This entry gives surface energy, work function and mean nearest-neighbour distance for 9 films that contain phosphorus. The values come from PBE calculations in GPAW.

| crystal | crystal structure | film | surface energy (J/m²) | work function (eV) | mean nearest-neighbour distance (Å) |
|---|---|---|---|---|---|
| Ca2P(11-20) | R-3m | 10.4 Å | 0.635 | 3.0 | 2.7684 |
| Nb2As3P(100) | C2/m | 4.6 Å | 0.861 | 4.6 | 2.6034 |
| Ta2AsP(010) | Imm2 | 6.8 Å | 2.418 | 4.7 | 2.5255 |
| CsMn2P2(101) | I4/mmm | 11.1 Å | 0.762 | 3.7 | 2.5103 |
| TaNbP2(010) | Imm2 | 10.0 Å | 2.690 | 4.7 | 2.4814 |
| MoP(11-20) | WC type | 11.4 Å | 2.352 | 4.6 | 2.4309 |
| TaVP2(100) | Imm2 | 4.9 Å | 2.688 | 4.6 | 2.3815 |
| AlP(0001) | R-3m | 13.2 Å | 1.431 | 4.4 | 2.3579 |
| MnP(001) | Pnma | 5.9 Å | 1.947 | 5.0 | 2.2837 |

There is a tendency here. Crystals with a higher surface energy usually have a larger work function. TaVP2(100) goes against this: its surface energy is higher than that of MnP(001) (2.688 J/m² against 1.947 J/m²), yet its work function is smaller (4.6 eV against 5.0 eV). Work function ranges from 3.0 eV for Ca2P(11-20) to 5.0 eV for MnP(001).